LAK calculations in VASP give the minimum direct gaps shown below for 9 crystals of space group R3m that contain phosphorus. All crystal structures had been relaxed with PBE before these calculations. Unlike the other columns, the mean atomic mass follows from the formula alone.

| crystal | minimum direct gap (eV) | mean atomic mass (u) |
|---|---|---|
| Ga7As3P4 | 1.739 | 60 |
| Ga2AsP | 1.645 | 61 |
| AlInAsP | 1.528 | 62 |
| Ga7As2P5 | 1.882 | 57 |
| In7As3P4 | 0.798 | 82 |
| GaAlP2 | 2.644 | 40 |
| Al5AsP4 | 3.078 | 33 |
| Al5SbAs3P | 1.301 | 51 |
| Al7As3P4 | 2.994 | 38 |

Crystals whose mean atomic mass is higher tend to have a smaller minimum direct gap. One case against the tendency is Ga7As3P4 versus Al5SbAs3P: mean atomic mass 60 u against 51 u, but minimum direct gap 1.739 eV against 1.301 eV, so the minimum direct gap of Ga7As3P4 is larger. Values of minimum direct gap run from 0.798 eV (In7As3P4) up to 3.078 eV (Al5AsP4). Down the group, the minimum direct gap falls at each step: Al7As3P4 2.994 eV, Ga7As3P4 1.739 eV, In7As3P4 0.798 eV. The 5 crystals that contain aluminium have a mean minimum direct gap of 2.309 eV, the others one of 1.516 eV.